Tabulated mean nearest-neighbour distance and band gap for sheets that contain bromine

Here we turn to 14 sheets that contain bromine. Their mean nearest-neighbour distance and band gap, as listed in the table, come from calculations with LDA performed in GPAW 26.7.0.

<table>
<tr><th>crystal</th><th>form</th><th>mean nearest-neighbour distance (Å)</th><th>band gap (eV)</th></tr>
<tr><td>Nb3Br8</td><td>single layer</td><td>2.582</td><td>0.000</td></tr>
<tr><td>CuBr</td><td>single layer</td><td>2.428</td><td>1.607</td></tr>
<tr><td>CoWS2Br2</td><td>single layer</td><td>2.367</td><td>0.000</td></tr>
<tr><td>NiSBr</td><td>single layer</td><td>2.258</td><td>0.000</td></tr>
<tr><td>CoSBr</td><td>single layer</td><td>2.244</td><td>0.000</td></tr>
<tr><td>ZnBr2</td><td>single layer</td><td>2.565</td><td>3.390</td></tr>
<tr><td>CdBr2</td><td>parallel, Br over Br</td><td>2.733</td><td>3.033</td></tr>
<tr><td>CoRhS2Br2</td><td>single layer</td><td>2.305</td><td>0.000</td></tr>
<tr><td>ZrBr2</td><td>single layer</td><td>2.702</td><td>0.590</td></tr>
<tr><td>VCoS2Br2</td><td>single layer</td><td>2.303</td><td>0.000</td></tr>
<tr><td>LuSBr</td><td>single layer</td><td>2.640</td><td>2.568</td></tr>
<tr><td>TiBr2</td><td>single layer</td><td>2.547</td><td>0.303</td></tr>
<tr><td>Zn2AsBr</td><td>single layer</td><td>2.395</td><td>0.000</td></tr>
<tr><td>Mg4I3Br5</td><td>single layer</td><td>2.695</td><td>3.828</td></tr>
</table>

Of the crystals listed, CdBr2 has the largest mean nearest-neighbour distance, at 2.733 Å, and CoSBr the smallest, at 2.244 Å. Broadly speaking, mean nearest-neighbour distance and band gap move together: the crystals whose mean nearest-neighbour distance is larger mostly show a larger band gap. The tendency is not without exceptions. Thus ZrBr2 has a larger mean nearest-neighbour distance than ZnBr2 (2.702 Å against 2.565 Å), yet its band gap is smaller: 0.590 eV compared with 3.390 eV. Similar as they are in mean nearest-neighbour distance (2.565 Å for ZnBr2, 2.547 Å for TiBr2), these two crystals are far apart in band gap (3.390 eV and 0.303 eV).